## Films that contain silicon, with calculated ionisation energy, minimum direct gap and surface energy

This table gives the ionisation energy, minimum direct gap and surface energy of 19 films that contain silicon. The values come from PBEsol calculations run in VASP.

```
crystal	crystal structure	film	ionisation energy (eV)	minimum direct gap (eV)	surface energy (J/m²)
CsRbSiI5Br(010)	Imm2	7.9 Å	5.635	0.68	0.08
Cu2SiSeS2(010)	Imm2	11.0 Å	4.570	0.45	0.37
Si2Ge5C(11-20)	P3m1	3.8 Å	4.954	0.64	0.54
SnSiO4(100)	P-42_1m	4.5 Å	7.984	2.61	0.58
NaSi2(001)	P4_132	6.4 Å	4.133	0.20	0.63
SiGeP2(010)	Cm	3.5 Å	5.046	1.00	0.66
WSiO4(110)	I4_1md	8.7 Å	4.775	0.34	0.67
TiSiO4(010)	Cmmm	6.3 Å	7.784	1.41	0.85
Si2Ge2SnC(11-20)	P3m1	3.8 Å	4.918	0.81	0.94
TiSiGeC(11-20)	P3m1	7.3 Å	4.481	0.38	0.99
SiGe5C6(10-10)	P31m	9.5 Å	4.596	0.72	1.05
Lu2Si2O7(110)	C2/m	15.8 Å	6.676	4.17	1.12
HfSiO4(110)	I4_1/amd	11.6 Å	7.935	4.56	1.38
MgSiO3(001)	C2/m	11.0 Å	6.131	2.68	1.58
TiSiN2O(010)	Cc	11.6 Å	5.232	1.86	1.61
TiSiC2(11-20)	P3m1	8.1 Å	4.382	1.05	2.08
HfSi2C3(110)	Cmc2_1	5.0 Å	3.767	1.18	2.16
SiO2(001)	C2/c	13.7 Å	6.759	1.99	2.20
MgSiN2(110)	I-42d	4.9 Å	5.060	2.24	2.22
```

A higher ionisation energy tends to go with a larger minimum direct gap. The rule does not hold for every pair. Against the trend, the minimum direct gap of Si2Ge5C(11-20) is smaller than that of HfSi2C3(110), at 0.64 eV against 1.18 eV. This holds although the ionisation energy of Si2Ge5C(11-20) is higher, at 4.954 eV against 3.767 eV. CsRbSiI5Br(010) is a further exception. Its ionisation energy is higher than that of TiSiC2(11-20), at 5.635 eV against 4.382 eV. Its minimum direct gap is nevertheless smaller, at 0.68 eV against 1.05 eV.